We ran PBE calculations in Quantum ESPRESSO 7.5 for 11 crystals of space group P2/m, and the table shows the resulting formation energy and minimum direct gap.

```
crystal,formation energy (eV/atom),minimum direct gap (eV)
Sc6AlInN8,-1.50,0.627
Y4PClO4,-3.02,1.601
Pb6SeS5,-0.56,0.448
TaVO5,-2.45,1.043
TaNbO5,-2.74,2.460
GaInCu2O4,-1.19,0.450
ZrTi3O8,-3.08,1.992
YSc2AlN4,-1.51,0.330
InAg7O4,-0.16,1.053
ZrSi3O8,-2.64,1.335
Pb4Te2SeS,-0.47,0.608
```

Crystals with a larger minimum direct gap tend to have a lower formation energy, though not in every case. The trend does not hold for InAg7O4 and YSc2AlN4. InAg7O4 has a larger minimum direct gap than YSc2AlN4 (1.053 eV and 0.330 eV). Its formation energy of -0.16 eV/atom is still higher than the -1.51 eV/atom of YSc2AlN4. The mean formation energy is -2.18 eV/atom for the 7 crystals that contain oxygen and -1.01 eV/atom for all the others. Of all entries, ZrTi3O8 has the lowest formation energy and InAg7O4 the highest, at -3.08 eV/atom and -0.16 eV/atom respectively.

Keep in mind that these results say nothing about whether each crystal can be made. Some are known only from calculations.